# Results for films with (100) faces: minimum direct gap and ionisation energy

In this table you will find 9 films with (100) faces. I computed their minimum direct gap and ionisation energy with HSE06@PBE, running GPAW 26.7.0. The geometries used here come from an earlier relaxation with LDA, which is a different method.

| crystal | crystal structure | film | minimum direct gap (eV) | ionisation energy (eV) |
|---|---|---|---|---|
| MgZnF4(100) | Cmmm | 9.7 Å | 7.08 | 10.6 |
| GeO2(100) | rutile | 6.6 Å | 4.33 | 9.8 |
| SnSiO4(100) | P-42_1m | 4.4 Å | 4.61 | 9.3 |
| Li2LuCl5(100) | I4/m | 8.1 Å | 5.28 | 8.5 |
| Al2O3(100) | C2/m | 22.7 Å | 6.55 | 8.1 |
| TaNbO5(100) | Pmn2_1 | 9.5 Å | 4.23 | 7.3 |
| ZnGeN2(100) | Pna2_1 | 13.5 Å | 2.42 | 6.4 |
| HfO2(100) | P4_2/nmc | 5.3 Å | 4.12 | 5.6 |
| Ga2InAs3(100) | Imm2 | 6.1 Å | 1.31 | 5.3 |

Where the minimum direct gap is larger, the ionisation energy is mostly higher as well. Compare Al2O3(100) and GeO2(100). The minimum direct gap is 6.55 eV for Al2O3(100) and 4.33 eV for GeO2(100), the ionisation energy 8.1 eV and 9.8 eV. Here the crystal with the larger minimum direct gap has the lower ionisation energy, contrary to the trend. The ionisation energy ranges from 5.3 eV for Ga2InAs3(100) up to 10.6 eV for MgZnF4(100).